### Computed formation energy and band gap for crystals that contain caesium

The formation energy and band gap of the 8 crystals that contain caesium in the following table are calculated values, obtained with PBEsol as implemented in GPAW.

```
crystal               formation energy (eV/atom)  band gap (eV)
Cs3Rb3IBr2Cl3 (Cmm2)                      -1.882          4.111
Cs3CdBr5 (I4/mcm)                         -1.640          3.112
CsLaTi2Se6 (P-6m2)                        -1.265          0.000
CsLiPb2Br6 (P4/mmm)                       -1.175          1.441
Cs2InAuI6 (P4/mmm)                        -1.016          0.000
CsVO2 (P4/mmm)                            -0.231          0.000
Cs2AlInH6 (Fm-3m)                         -0.134          0.247
CsGe (Cmcm)                               -0.117          0.000
```

The 3 crystals that contain bromine have a mean band gap of 2.888 eV, while the remaining ones average 0.049 eV. There is a general tendency for the formation energy to be lower in crystals whose band gap is larger. Cs2AlInH6 and CsLaTi2Se6 go against this: Cs2AlInH6 has the larger band gap of the two (0.247 eV against 0.000 eV), yet its formation energy is higher (-0.134 eV/atom against -1.265 eV/atom).